**Computed energy above the bulk, mean nearest-neighbour distance and layer spacing for sheets that contain sulfur**

For 6 sheets that contain sulfur, we calculate the energy above the bulk, mean nearest-neighbour distance and layer spacing with optB88-vdW, running the calculations in SIESTA, and collect the results in the table below.

```
crystal,form,energy above the bulk (J/m²),mean nearest-neighbour distance (Å),layer spacing (Å)
NiSBr,2 layers,0.45,2.33,7.67
NbS2Cl2,2 layers,0.39,2.36,6.20
WS2,3 layers,0.43,2.44,6.20
Pt2SnS6,2 layers,0.35,2.45,5.65
ZrHfS4,2 layers,0.42,2.56,5.85
ZrSnS4,2 layers,0.42,2.59,5.84
```

The highest energy above the bulk belongs to NiSBr (0.45 J/m²) and the lowest to Pt2SnS6 (0.35 J/m²). Where the energy above the bulk is higher, the layer spacing tends to be larger too. With an energy above the bulk of 0.42 J/m², ZrHfS4 outranks NbS2Cl2 at 0.39 J/m². Its layer spacing, however, comes out smaller: 5.85 Å for ZrHfS4 against 6.20 Å for NbS2Cl2.